### Formation energy, density and volume per atom of crystals of two elements

This table contains 6 crystals of two elements with their formation energy, density and volume per atom, calculated with WC in ABINIT. The column for mean atomic mass is computed from the formula alone.

| crystal | structure | formation energy (eV/atom) | mean atomic mass (u) | density (g/cm³) | volume per atom (Å³) |
|---|---|---|---|---|---|
| AlW | Cmmm | 0.01 | 105.41 | 11.54 | 15.2 |
| TiMo | R-3m | 0.17 | 71.91 | 7.55 | 15.8 |
| TaAl | Cmmm | -0.23 | 103.97 | 10.50 | 16.4 |
| MgAl | WC type | 0.04 | 25.64 | 2.22 | 19.2 |
| NbP | zinc blende | -0.04 | 61.94 | 4.85 | 21.2 |
| GeSe | rock salt | -0.25 | 75.80 | 5.83 | 21.6 |

The data show a general tendency for volume per atom to fall as density rises. GeSe departs from the tendency relative to MgAl: density 5.83 g/cm³ against 2.22 g/cm³, volume per atom 21.6 Å³ against 19.2 Å³. Its volume per atom is thus larger although its density is higher. GeSe is denser than MgAl even though its volume per atom is larger. The reason is that its atoms are heavier on average: 75.80 u against 25.64 u. The largest value of volume per atom belongs to GeSe (21.6 Å³), the smallest to AlW (15.2 Å³). For the 3 entries that contain aluminium, the mean volume per atom is 16.9 Å³. It is 19.5 Å³ for all other entries.